### Table of linear thermal expansion coefficient at 300 K, transverse speed of sound, heat capacity at 300 K and volume per atom for crystals of space group Pm-3n

Calculations with PBEsol, carried out in VASP, yielded the linear thermal expansion coefficient at 300 K, transverse speed of sound, heat capacity at 300 K and volume per atom of the 9 crystals of space group Pm-3n shown in the table.

\begin{tabular}{lrrrr}
\hline
crystal & linear thermal expansion at 300 K (×10⁻⁶/K) & transverse speed of sound (km/s) & isobaric heat capacity at 300 K (J/(K·mol of atoms)) & volume per atom (Å³) \\
\hline
V3Co & 6.92 & 4.04 & 23.37 & 12.1 \\
Nb3Rh & 5.70 & 3.12 & 24.41 & 16.6 \\
Ta3Au & 7.36 & 2.06 & 25.43 & 17.3 \\
V3Au & 7.84 & 2.70 & 24.62 & 13.9 \\
Ta3Sb & 6.96 & 2.45 & 24.51 & 18.0 \\
Nb3Ir & 5.42 & 3.05 & 24.26 & 16.7 \\
V3Sb & 8.05 & 3.35 & 23.44 & 14.5 \\
V3Ir & 6.22 & 3.49 & 23.39 & 13.2 \\
V3Pt & 6.95 & 3.14 & 24.11 & 13.4 \\
\hline
\end{tabular}

The volume per atom ranges from 12.1 Å³ for V3Co to 18.0 Å³ for Ta3Sb. A larger volume per atom is in general accompanied by a lower transverse speed of sound. An exception is formed by Nb3Rh and V3Au: Nb3Rh has the larger volume per atom (16.6 Å³ against 13.9 Å³), yet its transverse speed of sound is higher (3.12 km/s against 2.70 km/s). The mean volume per atom is 13.4 Å³ among the 5 crystals that contain vanadium and 17.1 Å³ among the others.